**Reading a table of crystals that contain indium: minimum direct gaps**

The minimum direct gaps of 10 crystals that contain indium appear in the table that follows. They come from calculations with PBE0, carried out in the unnamed plane-wave code. The crystal structures had been relaxed beforehand with PBEsol. We should add that the mean atomic mass comes from the formula of each crystal rather than from the calculations.

```
crystal,mean atomic mass (u),minimum direct gap (eV)
Ga2InAs3 (P3m1),79.8,1.313
GaInO3 (R3c),46.5,4.173
AlGa3In2N6 (P31m),45.8,3.124
Ga3In2As5 (I-4m2),81.3,1.428
ScInN2 (P4/mmm),46.9,2.768
GaInAs2 (P-4m2),83.6,1.311
GaInCu2Se4 (I-4),78.4,1.694
InAs (zinc blende),94.9,1.017
Cs2InTlF6 (Fm-3m),69.9,6.355
YScInN3 (P3m1),48.5,3.896
```

The minimum direct gap is largest for Cs2InTlF6 (6.355 eV) and smallest for InAs (1.017 eV). The minimum direct gap and the mean atomic mass broadly move in opposite directions: the crystals with a larger minimum direct gap are, for the most part, those with a lower mean atomic mass. This does not hold for every pair. Although the minimum direct gap of Cs2InTlF6 (6.355 eV) is larger than that of AlGa3In2N6 (3.124 eV), the mean atomic mass of Cs2InTlF6 is higher: 69.9 u against 45.8 u. Splitting the table, the mean minimum direct gap is 1.267 eV for the 4 crystals that contain arsenic and 3.668 eV for the remaining ones.